Each of the 6 oxygen interstitials in crystals that contain boron in the table was calculated with r2SCAN using VASP, and the columns give their density of states near the Fermi level, defect formation energy and maximum shift of a host atom.

| crystal | crystal structure | defect | DOS within 0.4 eV of the Fermi level (states/eV per atom) | defect formation energy (eV) | max. shift of a host atom (Å) |
|---|---|---|---|---|---|
| ReB2 | P6_3/mmc | O interstitial, cell of 55 atoms | 0.19 | 3.00 | 0.49 |
| TiB2 | P6/mmm | O interstitial, cell of 25 atoms | 0.18 | 2.59 | 0.21 |
| TaB2 | P6/mmm | O interstitial, cell of 25 atoms | 0.27 | 2.42 | 0.27 |
| RuB2 | Pmmn | O interstitial, cell of 25 atoms | 0.24 | 1.04 | 0.37 |
| YB2 | P6/mmm | O interstitial, cell of 25 atoms | 0.25 | -2.33 | 0.43 |
| LaCo2B2 | I4/mmm | O interstitial, cell of 26 atoms | 0.36 | -4.14 | 0.30 |

The maximum shift of a host atom ranges from 0.21 Å for the O interstitial in TiB2 to 0.49 Å for the O interstitial in ReB2. If the crystals are sorted by defect formation energy, their maximum shift of a host atom shows no clear pattern. Each defect is neutral, and its energy is given for atoms exchanged with the pure elements.